**Calculated bulk modulus and volume per atom of crystals that contain niobium**

This table gives calculated values of the bulk modulus and volume per atom for 7 crystals that contain niobium. The calculations were carried out with PET-OMAD-S in UPET.

| crystal | bulk modulus (GPa) | volume per atom (Å³) |
|---|---|---|
| TaNb2V3C6 (P-6) | 255.7 | 10.96 |
| NbAl2Ru3 (P4/mmm) | 214.3 | 13.98 |
| Nb2Ru3MoSi3 (Amm2) | 236.8 | 14.22 |
| NbMoSi (Fmmm) | 195.6 | 15.04 |
| Ta2NbGe6 (C222) | 154.7 | 15.83 |
| TaNb2WP4 (R3m) | 177.3 | 15.88 |
| TiNbGe4 (Amm2) | 122.5 | 15.95 |

The volume per atom ranges from 10.96 Å³ for TaNb2V3C6 to 15.95 Å³ for TiNbGe4. In general, the volume per atom is smaller where the bulk modulus is higher, with some exceptions. The comparison of Nb2Ru3MoSi3 with NbAl2Ru3 runs against this pattern. Although Nb2Ru3MoSi3 has a higher bulk modulus (236.8 GPa versus 214.3 GPa), its volume per atom of 14.22 Å³ is larger than that of NbAl2Ru3 (13.98 Å³).